### Computed band gap and effective hole mass across crystals that contain tantalum

Calculations with PBEsol in CP2K gave the band gap and effective hole mass shown here. The set covers 10 crystals that contain tantalum. The input structures had been relaxed with r2SCAN first. Mean atomic mass is a property of the formula, not an output of the calculations.

```
crystal    structure  band gap (eV)  mean atomic mass (u)  hole mass (mₑ)
Na2TaO3         C2/m          0.669                    46           1.552
Ba2ScTaO6     P4/mmm          1.082                    60           1.603
Sr2ScTaO6     P4/mmm          1.357                    50           1.470
TaVO5         P2_1/m          1.518                    45           2.318
TaNbV2O10         Pm          1.665                    38           2.376
TaNbH2O6          R3          2.370                    37           1.010
TaNb5O15          P1          2.618                    42           1.941
Li2TaNbO6         R3          3.627                    38           1.942
TaAlO4          C2/m          4.089                    45           2.557
Li7TaO6           R3          4.550                    23           1.199
```

The effective hole mass spans from 1.010 mₑ for TaNbH2O6 to 2.557 mₑ for TaAlO4. In this set, the mean atomic mass does not follow the effective hole mass.